## Table of volume per atom and band gap for crystals that contain sulfur

For 9 crystals that contain sulfur, the table gives the volume per atom and band gap as we calculate them with r2SCANh, using VASP 6.6.1.

```
crystal    structure  volume per atom (Å³)  band gap (eV)
Mg4Se3S        P-43m                  25.1           3.96
ZnS           P6_3mc                  19.6           3.42
LiBS2          I-42d                  14.7           3.35
Li2CdSnS4      I-42m                  22.6           3.05
LiAgB2S4         I-4                  15.4           2.96
AgBS2          I-42d                  16.1           2.96
HfZnCu2S4        I-4                  19.8           2.28
Cu2ZnSnS4        I-4                  19.8           1.25
CdCu2SnS4      I-42m                  21.2           1.01
```

The volume per atom ranges from 14.7 Å³ for LiBS2 to 25.1 Å³ for Mg4Se3S. For these crystals, the volume per atom tells us little about the band gap: the two show no clear relation. We find nearly the same volume per atom for ZnS and Cu2ZnSnS4, 19.6 Å³ and 19.8 Å³, while their values of band gap, 3.42 eV and 1.25 eV, differ clearly.